# Calculated density, mean nearest-neighbour distance and effective hole mass of crystals of space group R3m that contain oxygen

Here you will find 10 crystals of space group R3m that contain oxygen with their density, mean nearest-neighbour distance and effective hole mass, each value calculated using PBEsol as implemented in Quantum ESPRESSO 7.5.

<table>
<tr><th>crystal</th><th>density (g/cm³)</th><th>mean nearest-neighbour distance (Å)</th><th>hole mass (mₑ)</th></tr>
<tr><td>TiSnPb2O6</td><td>8.67</td><td>2.07</td><td>0.7</td></tr>
<tr><td>AlBiO3</td><td>8.53</td><td>1.95</td><td>1.4</td></tr>
<tr><td>ScInCdO4</td><td>5.86</td><td>2.10</td><td>2.1</td></tr>
<tr><td>ScZnInO4</td><td>5.48</td><td>2.03</td><td>1.9</td></tr>
<tr><td>MgZn6O7</td><td>5.32</td><td>1.97</td><td>0.5</td></tr>
<tr><td>BaCaTi2O6</td><td>5.03</td><td>2.02</td><td>1.2</td></tr>
<tr><td>Sc2CdO4</td><td>4.81</td><td>2.08</td><td>1.3</td></tr>
<tr><td>K3LiNb4O12</td><td>4.49</td><td>2.03</td><td>1.6</td></tr>
<tr><td>BaMgSO</td><td>4.44</td><td>2.55</td><td>0.7</td></tr>
<tr><td>MgAlGaO4</td><td>4.24</td><td>1.93</td><td>1.0</td></tr>
</table>

Knowing the density of a crystal here tells you little about its effective hole mass, because the two do not track each other in any clear way. A mean density of 4.67 g/cm³ is found for the 3 crystals that contain magnesium, against 6.12 g/cm³ for the remaining ones.